The values in the following table, the transverse speed of sound, lattice parameter a, longitudinal speed of sound and bulk modulus of 11 crystals of space group Pmmm that contain tungsten, were obtained from PET-MAD-S 1.6 calculations in UPET 0.3.1.

| crystal | transverse speed of sound (km/s) | a (Å) | longitudinal speed of sound (km/s) | bulk modulus (GPa) |
|---|---|---|---|---|
| AgPtW3Mo3 | 2.3 | 4.009 | 4.7 | 230 |
| TaNbW2 | 2.1 | 3.229 | 4.2 | 183 |
| TiTaW2 | 1.9 | 3.213 | 4.2 | 186 |
| TaW2Mo | 2.4 | 3.193 | 4.5 | 203 |
| VWSi2 | 3.1 | 3.190 | 5.9 | 197 |
| TiTaW6 | 2.4 | 3.188 | 4.4 | 206 |
| TaVW2 | 2.3 | 3.170 | 4.4 | 198 |
| Ru3WO8 | 3.4 | 3.078 | 6.8 | 244 |
| VWB4 | 4.3 | 3.027 | 7.2 | 252 |
| HfTiW2O8 | 3.3 | 2.937 | 6.5 | 245 |
| W3GeO8 | 3.8 | 2.753 | 6.8 | 267 |

Of the crystals in the table, AgPtW3Mo3 has the largest lattice parameter a, at 4.009 Å, while W3GeO8 has the smallest, at 2.753 Å. Crystals with a larger lattice parameter a tend to have a lower transverse speed of sound.

Not every pair fits, however. Compared with TiTaW2, AgPtW3Mo3 has the larger lattice parameter a, 4.009 Å against 3.213 Å, and still its transverse speed of sound of 2.3 km/s is higher than the 1.9 km/s of TiTaW2. TaW2Mo and TaVW2 likewise break the trend: TaW2Mo has the larger lattice parameter a (3.193 Å against 3.170 Å), yet its transverse speed of sound of 2.4 km/s is higher than the 2.3 km/s found for TaVW2. The 3 crystals that contain oxygen have a mean lattice parameter a of 2.923 Å, against 3.277 Å for the others. For TaNbW2 and VWSi2, the lattice parameters a nearly agree at 3.229 Å and 3.190 Å, while the transverse speeds of sound, 2.1 km/s and 3.1 km/s, are clearly apart.